**Table of density of states at the Fermi level and Fermi velocity for crystals of four elements**

The density of states at the Fermi level and Fermi velocity shown here were obtained from PBE calculations in FLEUR MaX-R8.1 for 9 crystals of four elements. No calculation was needed for the mean atomic mass, as it was obtained from the formula of each crystal.

| crystal | structure | DOS at the Fermi level (states/eV per atom) | mean Fermi velocity (×10⁵ m/s) | mean atomic mass (u) |
|---|---|---|---|---|
| MgHfTlAg | F-43m | 0.3 | 5.25 | 128.76 |
| ZnSiSbP | R3m | 0.5 | 4.46 | 61.55 |
| MnNiPdPt | Pmmm | 0.8 | 3.52 | 103.78 |
| ZnSiBiP | R3m | 0.7 | 5.01 | 83.35 |
| MgTiTlAg | F-43m | 0.7 | 2.61 | 96.11 |
| MgScTlAg | F-43m | 0.4 | 6.61 | 95.38 |
| ZnFeCoSi | F-43m | 1.2 | 2.06 | 52.06 |
| MnCoNiPt | Pmmm | 1.3 | 2.59 | 91.91 |
| MgZrTlAg | F-43m | 0.4 | 4.11 | 106.94 |

MnCoNiPt had the highest density of states at the Fermi level of all the crystals, 1.3 states/eV per atom, whereas the density of states at the Fermi level of MgHfTlAg was the lowest, 0.3 states/eV per atom. When the crystals were compared, those with a higher density of states at the Fermi level mostly had a lower Fermi velocity. This did not hold for ZnSiBiP and MgZrTlAg. The density of states at the Fermi level of ZnSiBiP was higher, 0.7 states/eV per atom against 0.4 states/eV per atom, yet its Fermi velocity was higher, 5.01 ×10⁵ m/s against 4.11 ×10⁵ m/s. In the series MgTiTlAg 0.7 states/eV per atom, MgZrTlAg 0.4 states/eV per atom, MgHfTlAg 0.3 states/eV per atom, only one element changed, moving down a group of the periodic table, and the density of states at the Fermi level decreased at every step.

Whether each of these crystals can be made was not shown by these calculations, and a few of them exist only on paper.